### Computed minimum direct gap, mean nearest-neighbour distance and lattice parameter c of selected crystals of space group C2/c that contain oxygen

Listed are 7 crystals of space group C2/c that contain oxygen with their minimum direct gap, mean nearest-neighbour distance and lattice parameter c, as calculated by LAK in VASP.

| crystal | minimum direct gap (eV) | mean nearest-neighbour distance (Å) | c (Å) |
|---|---|---|---|
| VPO5 | 1.5 | 1.61 | 7.03 |
| V2O5 | 1.7 | 1.72 | 5.37 |
| SbO2 | 3.0 | 2.00 | 5.45 |
| Nb2O5 | 3.1 | 1.88 | 5.68 |
| NbPO5 | 3.4 | 1.64 | 7.44 |
| Ta2O5 | 4.0 | 1.89 | 5.59 |
| TaPO5 | 4.3 | 1.64 | 7.44 |

Steps down the group do not change the lattice parameter c monotonically, as the series V2O5 5.37 Å, Nb2O5 5.68 Å, Ta2O5 5.59 Å shows. A larger lattice parameter c mostly goes with a smaller mean nearest-neighbour distance. One departure from this is found for Ta2O5 compared with V2O5. The lattice parameter c is larger for Ta2O5 (5.59 Å against 5.37 Å), but the mean nearest-neighbour distance is larger (1.89 Å against 1.72 Å). If the table is divided, the 3 crystals that contain phosphorus give a mean lattice parameter c of 7.30 Å, and the others give 5.52 Å.